The values of lattice parameter b, formation energy and lattice parameter a in the table come from PBE calculations in CP2K 2026.2 on 8 crystals of space group Immm that contain antimony.

```
crystal   b (Å)  formation energy (eV/atom)  a (Å)
Li9Bi2Sb  6.711                     −0.5606  4.755
InSbSe3   5.864                     −0.2141  4.101
ScSbSe3   5.759                     −0.6892  3.932
YSbSe3    5.864                     −0.8012  4.123
GaSbSe3   5.740                     −0.1818  3.941
Li9BiSb2  6.648                     −0.5915  4.708
AlSb      4.859                      0.0586  3.397
BiSbSe3   6.061                     −0.0670  4.172
```

At 4.755 Å, the lattice parameter a of Li9Bi2Sb exceeds that of every other crystal here, and at 3.397 Å, the lattice parameter a of AlSb falls below all the rest. Crystals with a larger lattice parameter a mostly have a larger lattice parameter b as well.

An exception is GaSbSe3, whose lattice parameter a of 3.941 Å is larger than that of ScSbSe3 (3.932 Å), while its lattice parameter b, 5.740 Å, is smaller than that of ScSbSe3, 5.759 Å. The mean lattice parameter a reaches 4.545 Å among the 3 crystals that contain bismuth and 3.899 Å among the rest.